**Calculated longitudinal speed of sound, effective electron mass and bulk modulus of crystals that contain antimony**

The table below holds 7 crystals that contain antimony. Its columns give the longitudinal speed of sound, effective electron mass and bulk modulus. The values come from calculations with PBEsol in VASP.

| crystal | structure | longitudinal speed of sound (km/s) | electron mass (mₑ) | bulk modulus (GPa) |
|---|---|---|---|---|
| SrCa2Sb2 | P-3m1 | 3.8 | 0.53 | 32.37 |
| K2SrSb2O7 | I4/mmm | 5.7 | 0.35 | 94.28 |
| Al5SbAs3P | Cm | 5.8 | 0.32 | 70.20 |
| Ga3SbP2 | I-4m2 | 5.2 | 0.07 | 70.97 |
| Al3InSb2As2 | Pmm2 | 4.7 | 0.07 | 58.25 |
| Al2Ga2SbAs3 | P-4m2 | 5.0 | 0.06 | 64.97 |
| Ga4SbAs2P | I-42m | 4.9 | 0.04 | 67.64 |

The effective electron mass and the longitudinal speed of sound show no clear relation in this table.